## A table of films that contain indium with ionisation energy and band gap

So we have 12 films that contain indium. For each, the table shows the ionisation energy and band gap, calculated with r2SCAN. The code was VASP 6.6.1. The geometries here were relaxed with LDA first. These calculations used them as they were.

| crystal | crystal structure | film | ionisation energy (eV) | band gap (eV) |
|---|---|---|---|---|
| InN(10-10) | wurtzite | 12.2 Å | 5.131 | 0.352 |
| In5Sb3P2(110) | – | 11 Å, P at the surface | 4.915 | 0.609 |
| In5Bi2Sb3(110) | – | 11 Å, Bi at the surface | 4.315 | 0.720 |
| Al5InSb6(10-10) | P31m | 6.5 Å | 5.275 | 0.740 |
| In5Sb3As2(110) | – | 11 Å, As at the surface | 4.828 | 0.771 |
| InSb(110) | – | 11 Å, Sb at the surface | 4.715 | 0.800 |
| Sc2AlIn3N6(010) | C2/m | 9.5 Å | 4.093 | 0.880 |
| GaInN2(11-20) | – | 8 Å, In at the surface | 5.496 | 1.123 |
| Ga2In2As3P(11-20) | R3m | 8.2 Å | 5.253 | 1.394 |
| GaIn2AsP2(010) | Imm2 | 12.2 Å | 5.167 | 1.395 |
| InAlN2(110) | I-42d | 9.9 Å | 5.449 | 1.470 |
| Sc2InN3(110) | I4/mmm | 6.7 Å | 4.129 | 1.751 |

In this set of crystals, the ionisation energy and the band gap don't show a clear connection. The ionisation energy of Sc2AlIn3N6(010) is 4.093 eV. For Sc2InN3(110) it's 4.129 eV. Almost the same. But the band gap is 0.880 eV for one and 1.751 eV for the other.